### Table of substitution energy, distance to the site's neighbours and maximum gap near the Fermi level: point defects in crystals that contain tin

The table lists the substitution energy, distance to the site's neighbours and maximum gap near the Fermi level of 9 point defects in crystals that contain tin, calculated with PBEsol in the unnamed code.

```
crystal      crystal structure                      defect  substitution energy (eV)  mean distance to neighbours (Å)  max. gap near the Fermi level (eV)
Ca2Sn3O8                  C2/m  Ta-doped, cell of 26 atoms                    −2.522                           2.0104                                 2.4
CdSnO3                    Pnma  Bi-doped, cell of 40 atoms                     2.591                           2.1838                                 0.9
Zn4SiSnO8                F-43m   H-doped, cell of 56 atoms                     4.183                           1.5164                                 1.4
MgZnGeSnO6                  R3  In-doped, cell of 40 atoms                     1.192                           2.1033                                 2.1
SnS2                     Fd-3m  Si-doped, cell of 24 atoms                    −0.331                           2.3417                                 0.8
Cd3Cu2Sn3O8                 C2  Ag-doped, cell of 32 atoms                     1.270                           2.7522                                 0.2
Sc2Au2GeSn               P-4m2  Zr-doped, cell of 24 atoms                     0.969                           2.7068                                 0.3
SiGeSnN4                    Pm  In-doped, cell of 28 atoms                     1.513                           2.0629                                 1.6
CdSnP2                   I-42d  Ga-doped, cell of 32 atoms                     0.189                           2.3943                                 0.2
```

Of all entries, H-doped Zn4SiSnO8 reaches the highest substitution energy (4.183 eV) and Ta-doped Ca2Sn3O8 the lowest (−2.522 eV). The distance to the site's neighbours and the substitution energy vary here without an evident connection.

Only neutral defects are considered. Atoms are exchanged with the pure elements in the energies given.